## Calculated maximum atomic spin moment and maximum gap near the Fermi level of point defects in crystals that contain hafnium

For 13 point defects in crystals that contain hafnium we calculated the maximum atomic spin moment and maximum gap near the Fermi level with PBEsol in GPAW. The values are set out in the following table. All structures were first relaxed at the PBE level.

| crystal | crystal structure | defect | max. spin moment of an atom (μB) | max. gap near the Fermi level (eV) |
|---|---|---|---|---|
| ZrHfGe2O8 | I-4 | Ga-doped, cell of 24 atoms | 0.07 | 3.86 |
| ZrHfSi2O8 | I-4m2 | 4.17% N | 0.27 | 3.30 |
| HfO2 | P2_1/c | 25% Nb | 0.66 | 2.90 |
| La2HfWO8 | Pc | La vacancy (site 2 of 2), cell of 23 atoms | 0.35 | 2.82 |
| ZrHf2TiO8 | P-42m | N-doped, cell of 24 atoms | 0.18 | 2.81 |
| Zr3HfO8 | Amm2 | 12.5% N | 0.23 | 2.77 |
| HfTiO4 | Pmn2_1 | Hf vacancy, cell of 23 atoms | 0.60 | 2.45 |
| Hf2TiGeO8 | Cm | Hf vacancy (site 1 of 2), cell of 35 atoms | 0.40 | 2.23 |
| HfZn2SnO6 | R3 | 25% Ag | 0.36 | 1.60 |
| HfS2 | – | S vacancy, sheet, cell of 35 atoms | 0.00 | 1.36 |
| HfGeO4 | I4_1/a | V-doped, cell of 24 atoms | 1.00 | 1.22 |
| HfAl2CdO6 | P-3m1 | Ag-doped, cell of 40 atoms | 0.44 | 0.77 |
| Hf3Ge3N8 | R3 | C-doped, cell of 28 atoms | 0.26 | 0.67 |

For this set of crystals, knowing the maximum atomic spin moment gives little guide to the maximum gap near the Fermi level. Splitting the table, the 4 crystals that contain zirconium give a mean maximum gap near the Fermi level of 3.19 eV and the others 1.78 eV.